For 10 crystals of space group P3m1, the table gives the minimum direct gaps as calculated in CP2K at the optB88-vdW level. The crystal structures were relaxed with PBEsol before these calculations. The mean atomic mass was obtained from the formula and is not an output of the runs.

| crystal | minimum direct gap (eV) | mean atomic mass (u) |
|---|---|---|
| ZnCdTe2 | 0.731 | 108.2 |
| SiC | 2.537 | 20.0 |
| GaAlN2 | 2.814 | 31.2 |
| GaInN2 | 0.244 | 53.1 |
| AlTlAsP | 0.156 | 84.3 |
| CdZnS2 | 1.318 | 60.5 |
| Al2GaBN4 | 3.507 | 23.8 |
| Al2GaP3 | 2.071 | 36.1 |
| Mg3Zn5SeS7 | 1.723 | 44.0 |
| Mg3Cd5SeS7 | 1.170 | 58.6 |

Of all entries, Al2GaBN4 has the largest minimum direct gap (3.507 eV) and AlTlAsP the smallest minimum direct gap (0.156 eV). Crystals with a higher mean atomic mass mostly have a smaller minimum direct gap. CdZnS2 and GaInN2 run counter to this tendency. The mean atomic mass of CdZnS2 (60.5 u) exceeds that of GaInN2 (53.1 u), whereas the minimum direct gap of CdZnS2 (1.318 eV) is larger than that of GaInN2 (0.244 eV).